## Sheets that contain titanium: mean nearest-neighbour distance, ionisation energy and band gap

For 10 sheets that contain titanium, the mean nearest-neighbour distance, ionisation energy and band gap were obtained from r2SCAN+D3(BJ) calculations carried out with VASP, and the results are collected in the following table.

```
crystal             form  mean nearest-neighbour distance (Å)  ionisation energy (eV)  band gap (eV)
TiSn2S6     single layer                               2.4989                   6.742          0.936
Hf4TiSnS12  single layer                               2.5044                   6.698          0.860
TiZnAs2S8   single layer                               2.1978                   6.205          0.695
TiSn2Se6        2 layers                               2.6324                   6.003          0.279
Hf4TiSe10   single layer                               2.6294                   5.769          0.442
Zr2HfTiSe8      2 layers                               2.6265                   5.763          0.383
ZrHf2TiSe8      2 layers                               2.6127                   5.756          0.466
Zr2TiSe6        2 layers                               2.6169                   5.730          0.332
Hf2TiSe6        2 layers                               2.6056                   5.677          0.313
TiCl3           2 layers                               2.4169                   5.620          0.557
```

Of all the entries, TiSn2S6 shows the largest band gap (0.936 eV) and TiSn2Se6 the smallest (0.279 eV). A larger mean nearest-neighbour distance is usually accompanied by a smaller band gap in this table. Not every pair follows the trend. Hf4TiSe10, whose mean nearest-neighbour distance is larger than that of Hf2TiSe6 (2.6294 Å versus 2.6056 Å), has a band gap of 0.442 eV, which is larger than the 0.313 eV found for Hf2TiSe6. TiSn2S6 and TiZnAs2S8 also run against the tendency: the mean nearest-neighbour distance is larger for TiSn2S6, at 2.4989 Å compared with 2.1978 Å, while the band gap of TiSn2S6, 0.936 eV, is larger than that of TiZnAs2S8, 0.695 eV. Splitting the table into the 3 crystals that contain sulfur and the remainder gives mean band gaps of 0.830 eV and 0.396 eV, respectively.